**Crystals of space group R3m, band gap, density and Fermi velocity from calculation**

The table lists the band gap, density and Fermi velocity of 7 crystals of space group R3m, calculated with r2SCAN in VASP.

```
crystal   band gap (eV)  density (g/cm³)  mean Fermi velocity (×10⁵ m/s)
SrTiO2              0.0             4.22                             2.0
ZrTiGe              0.0             5.78                             2.3
NbGaCS              0.0             6.21                             4.1
In2SbN              0.0             6.29                             5.1
Hf2CN               0.0            10.54                             5.5
AuBiTeSe            0.0             9.62                             7.0
AgAuSn              0.0            11.34                             9.4
```

The data show a general trend of Fermi velocity rising with density. Hf2CN deviates from this trend: its density (10.54 g/cm³) exceeds that of AuBiTeSe (9.62 g/cm³), yet its Fermi velocity (5.5 ×10⁵ m/s) is lower than that of AuBiTeSe (7.0 ×10⁵ m/s).